Mean nearest-neighbour distance, formation energy and density of crystals of space group Cmm2

The workflow computed mean nearest-neighbour distance, formation energy and density for 8 crystals of space group Cmm2. It used PBEsol as the method and Quantum ESPRESSO as the program. The results are collected in the following table. The column for mean atomic mass does not come from the calculations. It is derived from the formula of each crystal.

| crystal | mean atomic mass (u) | mean nearest-neighbour distance (Å) | formation energy (eV/atom) | density (g/cm³) |
|---|---|---|---|---|
| Si5Sn2C | 48.7 | 2.20 | 0.339 | 4.0 |
| Si5Sn2Pb | 73.1 | 2.48 | 0.230 | 4.8 |
| Al7CoCu4 | 41.8 | 2.41 | -0.131 | 5.1 |
| AlGa3P2N2 | 40.8 | 2.07 | -0.395 | 4.4 |
| Zn3Al2Ge3N8 | 36.3 | 1.86 | -0.431 | 5.3 |
| Ti2TaVSe8 | 79.9 | 2.46 | -0.804 | 6.1 |
| W2SiGeO8 | 49.7 | 1.85 | -1.969 | 8.4 |
| Zr2TiSiO8 | 32.2 | 1.89 | -3.132 | 4.9 |

Crystals with a higher formation energy mostly have a lower density. Compare Zn3Al2Ge3N8 with Zr2TiSiO8. The formation energy is -0.431 eV/atom for Zn3Al2Ge3N8 and -3.132 eV/atom for Zr2TiSiO8, so it is higher for Zn3Al2Ge3N8. The density is 5.3 g/cm³ for Zn3Al2Ge3N8 and 4.9 g/cm³ for Zr2TiSiO8, which is higher for Zn3Al2Ge3N8.